## Point defects in crystals that contain tantalum: density of states near the Fermi level and distance to the site's neighbours

The following table gives calculated values of density of states near the Fermi level and distance to the site's neighbours for 17 point defects in crystals that contain tantalum. All calculations used PBE and were run in the unnamed code.

| crystal | crystal structure | defect | DOS within 0.4 eV of the Fermi level (states/eV per atom) | mean distance to neighbours (Å) |
|---|---|---|---|---|
| Ta2VSi3C6 | P3m1 | 16.7% N | 0.41 | 1.9393 |
| TaWO4 | P-42_1m | N-doped, cell of 24 atoms | 0.38 | 2.0007 |
| TaVC2 | P4/mmm | Ti-doped, cell of 32 atoms | 0.48 | 2.1440 |
| TiTa3C4 | Pmmm | Hf-doped, cell of 32 atoms | 0.30 | 2.2635 |
| TiTaO4 | I4_1md | Pb-doped, cell of 36 atoms | 0.31 | 2.3686 |
| TaN | WC type | Se-doped, cell of 36 atoms | 0.08 | 2.4039 |
| Ta2VB6 | R-3m | Fe-doped, cell of 36 atoms | 0.40 | 2.4058 |
| TaAgS3 | Cmcm | 8.33% P | 0.18 | 2.4943 |
| TaNbP2 | Imm2 | 25% As | 0.24 | 2.5900 |
| Ta2AsP | Imm2 | Zr-doped, cell of 36 atoms | 0.23 | 2.6309 |
| TaCo2Ir | P4/mmm | Pd-doped, cell of 32 atoms | 0.88 | 2.6622 |
| TaWSe4 | – | Sb-doped, sheet, cell of 36 atoms | 0.34 | 2.7496 |
| Ta4Co2N | Fd-3m | Cu-doped, cell of 28 atoms | 0.90 | 2.7621 |
| Ta2NbGe6 | C222 | W-doped, cell of 36 atoms | 0.35 | 2.7934 |
| Ti2Ta2Si3Ge | Pm | In-doped, cell of 32 atoms | 0.63 | 2.8280 |
| TaSi2 | Fddd | 6.25% Zr | 0.30 | 2.9060 |
| TiTaAl8 | P2/m | Pb-doped, cell of 40 atoms | 0.53 | 3.0172 |

Within this set, the distance to the site's neighbours does not follow the density of states near the Fermi level in any clear way. The distance to the site's neighbours ranges from 1.9393 Å for Ta2VSi3C6 with 16.7% N to 3.0172 Å for Pb-doped TiTaAl8.